The table lists 10 point defects in crystals that contain cobalt together with their change in volume per atom and distance to the site's neighbours, calculated with PET-OMat-S in UPET 0.3.1.

```
crystal      crystal structure                      defect  change in volume (%)  mean distance to neighbours (Å)
Fe2Co3Ni3                P-4m2  Mo-doped, cell of 32 atoms                   0.8                            2.527
TiAlCo2                Heusler  Ge-doped, cell of 32 atoms                   0.2                            2.518
CoPdSi4                 P4/mmm  Cu-doped, cell of 24 atoms                  -1.2                            2.456
Al2CoNi4Si3               Amm2                      25% Ag                  14.2                            3.093
Zn2Co3                    P3m1                    5.56% Al                   0.8                            2.591
AlCo2Si2                 P-3m1  Ni-doped, cell of 30 atoms                  -0.7                            2.408
Co9S8                    Fm-3m  Zn-doped, cell of 34 atoms                   1.5                            2.447
Al4CoNi3                P4/mmm  Au-doped, cell of 32 atoms                   2.6                            2.614
CoNiSi3Ge                  R3m  Mn-doped, cell of 24 atoms                   0.5                            2.345
Fe7Co                    Im-3m                    3.57% Zn                   0.7                            2.503
```

The change in volume per atom and the distance to the site's neighbours tend to rise together across the table. Of Zn-doped Co9S8 and Ge-doped TiAlCo2, it is Zn-doped Co9S8 that has the larger change in volume per atom (1.5 %, against 0.2 % for Ge-doped TiAlCo2). Its distance to the site's neighbours, however, is smaller: 2.447 Å against 2.518 Å. The largest distance to the site's neighbours in the table belongs to Al2CoNi4Si3 with 25% Ag, with 3.093 Å, and the smallest to Mn-doped CoNiSi3Ge, with 2.345 Å. Averaged over the 4 crystals that contain aluminium, the distance to the site's neighbours is 2.658 Å, compared with 2.478 Å for the others.